Each row of the table is one of 10 point defects in crystals that contain arsenic. The columns give the outward shift of the neighbours and maximum shift of a host atom. These are results of PET-OMat-S+D3(BJ) calculations in UPET 0.3.1.

```
crystal	crystal structure	defect	mean outward shift of neighbours (Å)	max. shift of a host atom (Å)
GaAlAs2	I-42d	Ga-on-Al antisite, cell of 40 atoms	0.01	0.01
AlIn4As3P2	R3m	Al-on-P antisite (next to 1 Al and 3 In), cell of 30 atoms	0.11	0.17
In5SbAs2P2	R3m	In vacancy (site 5 of 5), cell of 29 atoms	-0.56	0.64
Al5Ga3Sb4As4	P3m1	As-on-Al antisite (site 2 of 5), cell of 48 atoms	0.11	0.14
Al4GaAs5	Imm2	As vacancy (next to 4 Al), cell of 29 atoms	-0.26	0.33
CdGeAs2	I-42d	As-on-Ge antisite, cell of 32 atoms	0.04	0.06
BAsO4	I-4	As-on-B antisite, cell of 30 atoms	0.32	0.79
GeAsSe	–	Se-on-Ge antisite (site 1 of 2), sheet, cell of 24 atoms	0.04	0.60
AlInSbAs	R3m	Sb-on-As antisite, −1.2% biaxial strain in the (0001) plane, cell of 28 atoms	0.14	0.17
Li4Zn4As3P	P-43m	Li-on-Zn antisite, cell of 24 atoms	-0.01	0.05
```

Compare the maximum shift of a host atom with the outward shift of the neighbours. No clear pattern appears. Split the table into two groups. The 3 crystals that contain phosphorus have a mean outward shift of the neighbours of -0.15 Å. The rest have a mean of 0.06 Å. The outward shift of the neighbours ranges from -0.56 Å for the In vacancy in In5SbAs2P2 to 0.32 Å for the As-on-B antisite in BAsO4.